Values for bulk modulus, density, minimum optical phonon frequency and maximum zone-centre phonon frequency without LO shift of 16 crystals of space group Pmm2 come from PET-MAD-S 1.6 calculations run in UPET 0.3.1.

| crystal | bulk modulus (GPa) | density (g/cm³) | min. optical phonon at Γ (cm⁻¹) | max. phonon at Γ, no LO shift (cm⁻¹) |
|---|---|---|---|---|
| TiMoN2 | 250.66 | 7.26 | 245.0 | 585.4 |
| HfNb2MoN4 | 246.31 | 10.04 | 147.1 | 689.8 |
| Ta2SiC | 205.81 | 11.71 | 109.7 | 548.9 |
| TiTaSi2 | 145.68 | 7.77 | 134.3 | 436.2 |
| Al2B4AsP5 | 121.25 | 3.10 | 95.5 | 754.8 |
| Cd3Cu5 | 96.69 | 9.07 | 52.1 | 215.2 |
| In2B2AsP3 | 96.43 | 4.74 | 68.5 | 648.5 |
| MgZr2Hf | 70.33 | 7.12 | 54.7 | 251.1 |
| Al4SbAs2P | 64.40 | 3.58 | 72.5 | 407.9 |
| GaIn5SbP5 | 62.03 | 4.88 | 35.9 | 337.8 |
| GaIn7As4P4 | 61.03 | 5.12 | 54.1 | 321.2 |
| Si5Ge2Sn5 | 59.71 | 4.61 | 40.9 | 423.5 |
| SiGeSn2 | 53.52 | 5.02 | 65.8 | 338.1 |
| RbLaAl2Ge2 | 52.86 | 4.50 | 52.6 | 376.2 |
| TlCdAg2 | 52.63 | 10.74 | 45.3 | 134.8 |
| CdHg3Te3S | 41.62 | 7.13 | 21.1 | 227.6 |

A higher maximum zone-centre phonon frequency without LO shift usually goes with a higher minimum optical phonon frequency. Si5Ge2Sn5 and MgZr2Hf go against this: Si5Ge2Sn5 has the higher maximum zone-centre phonon frequency without LO shift (423.5 cm⁻¹ vs 251.1 cm⁻¹), yet its minimum optical phonon frequency is lower (40.9 cm⁻¹ vs 54.7 cm⁻¹). TiMoN2 and Al2B4AsP5 go against the trend too. The maximum zone-centre phonon frequency without LO shift is higher for Al2B4AsP5 (754.8 cm⁻¹ against 585.4 cm⁻¹), but the minimum optical phonon frequency of Al2B4AsP5 is lower (95.5 cm⁻¹ against 245.0 cm⁻¹). Whether every crystal here can actually be made is not something these calculations tell you. Some are purely hypothetical.